Below are calculated density of states near the Fermi level and Fermi velocity for 6 crystals of space group P4/mmm that contain ruthenium. The method throughout is LDA, and the code is FLEUR. Keep in mind that the geometries were taken from an r2SCAN relaxation done beforehand. No calculation is needed for the mean atomic mass: it follows from the chemical formula.

```json
[
  {"crystal": "Al2CoRu", "DOS within 0.2 eV of the Fermi level (states/eV per atom)": 0.6, "mean Fermi velocity (×10⁵ m/s)": 3.8, "mean atomic mass (u)": 53.49},
  {"crystal": "TiAlRu2", "DOS within 0.2 eV of the Fermi level (states/eV per atom)": 0.6, "mean Fermi velocity (×10⁵ m/s)": 3.9, "mean atomic mass (u)": 69.25},
  {"crystal": "TiNbRu2", "DOS within 0.2 eV of the Fermi level (states/eV per atom)": 0.8, "mean Fermi velocity (×10⁵ m/s)": 3.4, "mean atomic mass (u)": 85.73},
  {"crystal": "TaVRu2", "DOS within 0.2 eV of the Fermi level (states/eV per atom)": 1.0, "mean Fermi velocity (×10⁵ m/s)": 3.5, "mean atomic mass (u)": 108.51},
  {"crystal": "TaCo2Ru", "DOS within 0.2 eV of the Fermi level (states/eV per atom)": 1.0, "mean Fermi velocity (×10⁵ m/s)": 3.2, "mean atomic mass (u)": 99.97},
  {"crystal": "NiRu", "DOS within 0.2 eV of the Fermi level (states/eV per atom)": 1.4, "mean Fermi velocity (×10⁵ m/s)": 3.7, "mean atomic mass (u)": 79.88}
]
```

The Fermi velocity ranges from 3.2 ×10⁵ m/s for TaCo2Ru up to 3.9 ×10⁵ m/s for TiAlRu2. Crystals with a higher mean atomic mass tend to have a lower Fermi velocity, though this is a tendency and not a strict rule. For TiAlRu2 and Al2CoRu the rule breaks down. The mean atomic mass is 69.25 u for TiAlRu2 and 53.49 u for Al2CoRu, while the Fermi velocity is 3.9 ×10⁵ m/s for TiAlRu2 and 3.8 ×10⁵ m/s for Al2CoRu, so the Fermi velocity of TiAlRu2 is higher.